Here we have calculated the maximum atomic spin moment and density of states near the Fermi level for 10 crystals that contain silver, using PBE as the method and GPAW 26.7.0 as the program, and collected the results in a table. The values of mean atomic mass are not outcomes of the calculations but follow from the formula of each crystal.

```
crystal      structure  max. spin moment of an atom (μB)  DOS within 0.2 eV of the Fermi level (states/eV per atom)  mean atomic mass (u)
MnAl2Ag         P4/mmm                             2.005                                                        0.4                    54
Co4Cu3Ag        I4/mmm                             1.736                                                        1.0                    67
Co2NiAg           Pmm2                             1.803                                                        1.2                    71
TiAgGe           P-62m                             0.370                                                        0.8                    76
Ga2Fe3Ag3         Pmmm                             2.567                                                        0.7                    79
Co2Cu3AgSn2       Amm2                             0.879                                                        0.7                    82
CoAg              R-3m                             1.812                                                        1.0                    83
CdNiAg3Se4       P-43m                             0.701                                                        0.7                    90
AgPd2Ru        Heusler                             2.037                                                        1.0                   105
CoAgAu2           Pmm2                             1.819                                                        1.0                   140
```

If we sort the table by maximum atomic spin moment, Ga2Fe3Ag3 comes out on top with 2.567 μB, and TiAgGe sits at the bottom with 0.370 μB. Sorting the table by maximum atomic spin moment leaves the values of mean atomic mass in no recognisable order, so the two appear unrelated in this set. CoAg and CoAgAu2 are close in maximum atomic spin moment, at 1.812 μB and 1.819 μB, but they differ clearly in mean atomic mass, which is 83 u for CoAg and 140 u for CoAgAu2.